Calculations with PBE in VASP 6.6.1 gave the density of states near the Fermi level and volume per atom of 7 crystals of space group P-4m2. The table below shows the results. The mean atomic mass is not a calculated result. It follows from the chemical formula.

| crystal | mean atomic mass (u) | DOS within 0.2 eV of the Fermi level (states/eV per atom) | volume per atom (Å³) |
|---|---|---|---|
| CuHgH2O2 | 49.7 | 0.179 | 11.6 |
| BiVO4 | 54.0 | 0.312 | 12.4 |
| W7Mo | 172.9 | 0.329 | 16.4 |
| KCuWN2 | 62.9 | 0.598 | 17.2 |
| La2CuAgAs4 | 93.6 | 0.231 | 22.0 |
| Pb3C | 158.4 | 0.552 | 28.5 |
| SnPb3 | 185.1 | 0.260 | 42.1 |

- The smallest volume per atom is found for CuHgH2O2, with 11.6 Å³. The largest is found for SnPb3, with 42.1 Å³.
- The table shows a tendency. The larger the volume per atom, the higher the mean atomic mass, in most cases.
- Compare La2CuAgAs4 and W7Mo. The volume per atom is 22.0 Å³ for La2CuAgAs4 and 16.4 Å³ for W7Mo. The mean atomic mass is 93.6 u for La2CuAgAs4 and 172.9 u for W7Mo. So La2CuAgAs4 has the larger volume per atom but the lower mean atomic mass.